Longitudinal speed of sound, Poisson's ratio, density and Young's modulus across crystals of space group P-4m2

Calculated values of the longitudinal speed of sound, Poisson's ratio, density and Young's modulus are reported here for 7 crystals of space group P-4m2. All calculations used AM05 as implemented in VASP.

| crystal | longitudinal speed of sound (km/s) | Poisson's ratio | density (g/cm³) | Young's modulus (GPa) |
|---|---|---|---|---|
| InAlN2 | 7.0 | 0.2927 | 5.52 | 204.75 |
| B2SbAs | 6.7 | 0.1657 | 5.77 | 238.95 |
| Zn2SO | 5.5 | 0.3384 | 4.86 | 96.95 |
| Mg2SeS | 5.2 | 0.3479 | 2.70 | 46.58 |
| Zn2SeS | 4.8 | 0.2991 | 4.79 | 82.39 |
| Cd2SeS | 3.9 | 0.3542 | 5.21 | 47.28 |
| Hg2SeS | 3.1 | 0.3614 | 7.73 | 43.29 |

In terms of density, Hg2SeS (7.73 g/cm³) and Mg2SeS (2.70 g/cm³) mark the two ends of the range. No clear relation between density and Young's modulus is evident in this table. The density increases monotonically along the series Zn2SeS 4.79 g/cm³, Cd2SeS 5.21 g/cm³, Hg2SeS 7.73 g/cm³, in which only one element changes down its group.